**Table of maximum gap near the Fermi level and defect formation energy for point defects in crystals that contain tin**

The following entries cover 8 point defects in crystals that contain tin. Their maximum gap near the Fermi level and defect formation energy are calculated values, obtained with PBE+D3 in CP2K.

```
crystal,crystal structure,defect,max. gap near the Fermi level (eV),defect formation energy (eV)
Si2SnO6,C2,"O vacancy (site 2 of 3), cell of 35 atoms",3.0,5.1
SnO2,P4_2/mnm,"O interstitial, cell of 25 atoms",0.5,4.6
SnO,–,"O vacancy, sheet, cell of 35 atoms",1.4,3.8
SiGeSn2O8,C2/m,"O vacancy (next to 1 Ge, 1 Si and 1 Sn), cell of 35 atoms",1.5,3.4
Sn4Se3S5,Pm,"Se-on-Sn antisite (site 3 of 4), cell of 24 atoms",0.7,1.6
Sn4SeS7,Pm,"S vacancy (site 4 of 7), cell of 23 atoms",0.3,1.5
SiSnSe2S2,Pm,"S vacancy (next to 1 Si and 2 Sn), cell of 23 atoms",0.4,1.4
SnSeS,P6_3mc,"S-on-Se antisite, +1.6% biaxial strain in the (0001) plane, cell of 24 atoms",0.5,-0.2
```

As a rule, though not without exceptions, the crystals whose maximum gap near the Fermi level is larger also have the higher defect formation energy. The tendency does not hold for the O vacancy in SiGeSn2O8 and the O interstitial in SnO2. With a maximum gap near the Fermi level of 1.5 eV, the O vacancy in SiGeSn2O8 exceeds the O interstitial in SnO2 (0.5 eV), while its defect formation energy of 3.4 eV is lower than the 4.6 eV of the O interstitial in SnO2.

Of the crystals listed, the O vacancy in Si2SnO6 has the highest defect formation energy, at 5.1 eV, and the S-on-Se antisite in SnSeS the lowest, at −0.2 eV. Crystals that contain sulfur, 4 in number, show a mean defect formation energy of 1.1 eV, compared with 4.2 eV for the rest. The defects are neutral, and their energies are for atoms exchanged with the pure elements.